The table lists mean nearest-neighbour distance and surface energy for 11 films that contain oxygen. All values were calculated with MACE-MPA-0+D3(BJ) in MACE.

```
crystal,crystal structure,film,mean nearest-neighbour distance (Å),surface energy (J/m²)
SrCa3O4(010),C2/m,8.6 Å,2.3200,1.69
ScInO3(0001),R-3,9.6 Å,2.0774,1.66
In2O3(0001),R-3c,14.5 Å,2.1091,1.47
HfTiO4(001),P2/c,7.7 Å,1.9599,1.32
CdTiO3(10-11),R-3,13.0 Å,1.9319,1.27
Mg2ZnCdO4(11-20),P3m1,6.6 Å,1.9628,1.27
ZnO(11-20),wurtzite,8.2 Å,1.9479,1.26
MgSnO2(100),P4/nmm,7.8 Å,2.0341,1.14
TiO2(110),P4_2/mnm,9.7 Å,1.8945,0.98
Li2GeO3(100),Cmc2_1,14.4 Å,1.8101,0.89
NaNO2(010),Imm2,10.8 Å,1.5446,0.55
```

SrCa3O4(010) has the largest mean nearest-neighbour distance, at 2.3200 Å. NaNO2(010) has the smallest, at 1.5446 Å. As a rule, a larger mean nearest-neighbour distance comes with a higher surface energy. The rule is not strict. Compare MgSnO2(100) with CdTiO3(10-11). MgSnO2(100) has the larger mean nearest-neighbour distance: 2.0341 Å against 1.9319 Å. Its surface energy is lower, though: 1.14 J/m² against 1.27 J/m².